**A table of volume per atom and density for crystals that contain carbon**

The following table gives 7 crystals that contain carbon together with their volume per atom and density, as obtained from revTPSS calculations run in VASP. The mean atomic mass was not obtained from the calculations but simply worked out from each formula.

| crystal | mean atomic mass (u) | volume per atom (Å³) | density (g/cm³) |
|---|---|---|---|
| WMo6C7 (P-6m2) | 60.3 | 10.3 | 9.70 |
| TiC (rock salt) | 29.9 | 10.1 | 4.93 |
| HfTiCN (R3m) | 63.1 | 10.9 | 9.61 |
| MgSc2C2 (P-6m2) | 27.6 | 15.7 | 2.92 |
| HfTa2NbV2C4 (Pm) | 78.3 | 12.1 | 10.74 |
| ZrTa5C6 (P-3m1) | 89.0 | 11.3 | 13.06 |
| HfTiCN (P3m1) | 63.1 | 10.9 | 9.58 |

ZrTa5C6 stands out with the highest density in the table (13.06 g/cm³), while the lowest density belongs to MgSc2C2 (2.92 g/cm³). If you sort the table by mean atomic mass, you will find that a higher mean atomic mass generally means a higher density. Not every pair follows this pattern. Compare HfTiCN (P3m1) and WMo6C7: HfTiCN (P3m1) has the higher mean atomic mass, 63.1 u to 60.3 u, and still its density, 9.58 g/cm³, is lower than the 9.70 g/cm³ of WMo6C7. Density follows directly from two numbers: the mean atomic mass and the volume per atom. Dividing the first, in u, by the second, in Å³, and multiplying by 1.6605 gives g/cm³.